## Volume per atom and maximum atomic spin moment of crystals of space group Cmmm that contain cobalt

Each row of the table is one of 9 crystals of space group Cmmm that contain cobalt. The columns give the volume per atom and maximum atomic spin moment from PBE calculations. VASP was used for all of them.

| crystal | volume per atom (Å³) | max. spin moment of an atom (μB) |
|---|---|---|
| Zn5Co8B4 | 10.14 | 0.00 |
| Fe4Co3Ni | 11.50 | 2.76 |
| Fe4Co3Pd | 12.14 | 2.83 |
| Fe4Co3Pt | 12.17 | 2.82 |
| Al2CoNiRu2 | 12.66 | 0.81 |
| CoMoSi4 | 13.05 | 0.71 |
| Y4ZrCo25 | 13.61 | 1.55 |
| Al6CoPt5 | 14.34 | 0.80 |
| CoAg | 14.73 | 1.80 |

Compare the volume per atom with the maximum atomic spin moment. No clear pattern connects the two in this table.